Table of electron affinity and minimum direct gap for films that contain antimony

Here are calculated electron affinity and minimum direct gap for 10 films that contain antimony. The calculations were done with PBE in SIESTA 5.4.2. All structures come from an earlier relaxation with PBEsol.

```
crystal            crystal structure                    film  electron affinity (eV)  minimum direct gap (eV)
Ca4Sb2Se(11-20)                P-6m2                   5.0 Å                   1.532                      1.1
Ga3Sb2As(11-20)                 P3m1                   4.2 Å                   3.586                      1.5
GaSb(11-20)                 wurtzite                  12.9 Å                   3.667                      1.0
Ga2SbP(11-20)                   P3m1                   8.1 Å                   3.679                      1.5
Ga3In2SbAs4(010)                  Cm                   8.4 Å                   3.725                      1.2
AlGa2SbAs2(010)                 Imm2                   8.3 Å                   3.848                      1.1
GaAlSb2(11-20)                   R3m                   8.7 Å                   3.860                      1.1
AlGaSbAs(11-20)                    –  8 Å, Sb at the surface                   3.876                      1.0
Al2SbP(11-20)                    R3m                  10.3 Å                   4.386                      0.9
AlIn2Sb2As(11-20)               P3m1                   6.6 Å                   4.410                      0.4
```

I would not tell Al2SbP(11-20) and AlIn2Sb2As(11-20) apart by electron affinity (4.386 eV and 4.410 eV), but their minimum direct gap values, 0.9 eV and 0.4 eV, differ clearly. Where the electron affinity is larger, the minimum direct gap is usually smaller. One exception is Ga2SbP(11-20): its electron affinity is larger than that of Ca4Sb2Se(11-20) (3.679 eV against 1.532 eV), yet its minimum direct gap is larger (1.5 eV against 1.1 eV). Mean minimum direct gap: 1.2 eV for the 7 crystals that contain gallium, 0.8 eV for all others.